Crystals that contain vanadium: density and formation energy

We calculated the density and formation energy of 12 crystals that contain vanadium. The method was LDA, and the program was VASP. The mean atomic mass in the table comes from the formula alone. No calculation was needed for it.

```
crystal    structure  mean atomic mass (u)  density (g/cm³)  formation energy (eV/atom)
VWGe2           Pmm2                  95.0             10.9                     -0.0319
ZrVSiGe         Pmm2                  60.7              6.4                     -0.4550
TaNbVC3         I4mm                  60.1              9.8                     -0.5595
V2Si3CN4        R-3m                  25.4              4.9                     -0.6490
HfV2RuS8        P2/m                  53.2              5.4                     -0.9802
HfNbV2S8        P2/m                  52.5              5.0                     -1.1114
VWN2            Pmm2                  65.7             12.0                     -1.1288
VWO5            Amm2                  45.0              6.1                     -2.5105
Ta2VSbO10         Pm                  49.6              7.2                     -2.6179
BaMgVO4         I4mm                  39.5              4.9                     -2.7286
TaNbV2O8        C2/m                  42.0              6.6                     -2.9058
TiVO4          I-4m2                  27.1              4.2                     -3.0607
```

There is a tendency for density and mean atomic mass to move in the same direction. Crystals with a higher density mostly show a higher mean atomic mass. Compare TaNbV2O8 with HfV2RuS8. The density is 6.6 g/cm³ for TaNbV2O8 and 5.4 g/cm³ for HfV2RuS8. The mean atomic mass, however, is 42.0 u for TaNbV2O8 and 53.2 u for HfV2RuS8, so that of TaNbV2O8 is lower.

HfV2RuS8 is less dense than TaNbV2O8, although its atoms are heavier. The reason is the space each atom occupies. The volume per atom is 16.50 Å³ for HfV2RuS8 and 10.56 Å³ for TaNbV2O8. Since density is mean atomic mass over volume per atom, the larger volume of HfV2RuS8 outweighs its heavier atoms. The tendency also fails for VWO5 compared with HfNbV2S8. The density is 6.1 g/cm³ for VWO5 and 5.0 g/cm³ for HfNbV2S8, so VWO5 has the higher density. The mean atomic mass is 45.0 u for VWO5 and 52.5 u for HfNbV2S8, so that of VWO5 is lower. The volume per atom is 17.43 Å³ in HfNbV2S8 and 12.16 Å³ in VWO5. This explains why HfNbV2S8 is the less dense of the two despite its heavier atoms. Density is the ratio of mean atomic mass to volume per atom, and the volume term dominates here.